The table below lists the densities of 8 crystals that contain magnesium, calculated with SevenNet-l3i5 in SevenNet. The mean atomic mass in the table is not a result of the calculations but follows directly from the formula.

```
crystal            density (g/cm³)  mean atomic mass (u)
MgScGa3CdO8 (R3m)              5.2                  37.1
MgIn2O4 (spinel)               5.7                  45.4
MgSc6CdC2 (Fm-3m)              3.7                  43.0
MgRuSn4 (I4/mcm)               7.5                 100.0
LiMg2Au (Heusler)              5.9                  63.1
Mg2SnO4 (I-42d)                4.0                  33.0
Mg4Hg3O7 (R-3m)                8.2                  57.9
Mg3Ru2 (P4_132)                5.4                  55.0
```

Mean atomic mass and density follow each other loosely: the crystals with a higher mean atomic mass are mostly those with a higher density. An exception is found for MgSc6CdC2 and MgScGa3CdO8: MgSc6CdC2 has the higher mean atomic mass of the two (43.0 u against 37.1 u), yet its density is lower (3.7 g/cm³ against 5.2 g/cm³). MgSc6CdC2 is the less dense of the two even though its atoms are heavier. This is explained by the room they take up: the volume per atom is 19.2 Å³ for MgSc6CdC2 against 11.8 Å³ for MgScGa3CdO8. Since density is mean atomic mass divided by volume per atom, the larger volume more than offsets the heavier atoms.